Net spin moment per atom and work function in films with (0001) faces, calculated values

Each row gives one of 10 films with (0001) faces, with the net spin moment per atom and work function calculated with r2SCAN in VASP 6.6.1. Relaxation of the crystal structures was done first, with PBEsol.

```
crystal       crystal structure                     film  net moment per atom (μB)  work function (eV)
Co(0001)               P6_3/mmc                    4.0 Å                      1.77               5.026
Co2Ni(0001)           CdI2 type                    6.0 Å                      1.51               5.191
Co2Ni3(0001)                  –  10 Å, Co at the surface                      1.16               5.195
CoNi2(0001)               P-3m1                    6.0 Å                      1.09               4.696
FeRu2(0001)                   –  13 Å, Fe at the surface                      0.96               4.557
Ni(0001)                      –  10 Å, Ni at the surface                      0.74               4.919
TiCoO3(0001)                R-3                    9.2 Å                      0.60               4.587
Ni2Au(0001)                   –  12 Å, Au at the surface                      0.43               4.971
VAlO3(0001)                 R-3                   13.6 Å                      0.40               3.520
VSi2(0001)               P6_422                    8.4 Å                      0.29               4.135
```

The net spin moment per atom and the work function mostly rise together across the table. FeRu2(0001) runs against this: its net spin moment per atom is larger than that of Ni2Au(0001) (0.96 μB against 0.43 μB), yet its work function is smaller (4.557 eV against 4.971 eV). Co2Ni3(0001) has the largest work function in the table (5.195 eV). The smallest belongs to VAlO3(0001) (3.520 eV). A mean work function of 4.994 eV holds for the 5 crystals that contain nickel, and one of 4.365 eV for the others.